The table lists the estimated Vickers hardness and longitudinal speed of sound of 12 crystals of four elements, as calculated with PET-OMAD-S in UPET. The mean atomic mass is not a result of the calculations but follows from the chemical formula.

| crystal | structure | estimated Vickers hardness (GPa) | mean atomic mass (u) | longitudinal speed of sound (km/s) |
|---|---|---|---|---|
| Al4SbP2N | P-4m2 | 5 | 38.2 | 6.39 |
| Al3GaIn2N6 | Cm | 13 | 38.7 | 7.30 |
| Si3GeSnC3 | Cm | 14 | 39.0 | 7.49 |
| AlGaInN3 | P3m1 | 12 | 42.3 | 6.89 |
| Al5InAs3P3 | Pm | 5 | 47.3 | 5.84 |
| Al5SbAs3P | Cm | 5 | 51.2 | 5.57 |
| Al8Sb3As2P3 | Pm | 5 | 51.5 | 5.55 |
| AlGa3SbAs3 | P3m1 | 5 | 72.8 | 4.53 |
| AlGaSbAs | Pc | 5 | 73.3 | 4.53 |
| AlInSbP | Pmm2 | 4 | 73.6 | 4.50 |
| AlInB4Sb6 | Cm | 6 | 76.3 | 4.63 |
| GaInSbP | P3m1 | 3 | 84.3 | 4.02 |

As a rule, crystals whose longitudinal speed of sound is higher have a lower mean atomic mass. An exception is formed by Si3GeSnC3 and Al4SbP2N: Si3GeSnC3 has the higher longitudinal speed of sound (7.49 km/s against 6.39 km/s), yet its mean atomic mass is higher (39.0 u against 38.2 u). Crystals that contain antimony, 8 in number, average 4.96 km/s in longitudinal speed of sound, while the remaining crystals average 6.88 km/s. Values of longitudinal speed of sound extend from 4.02 km/s, calculated for GaInSbP, up to 7.49 km/s, calculated for Si3GeSnC3.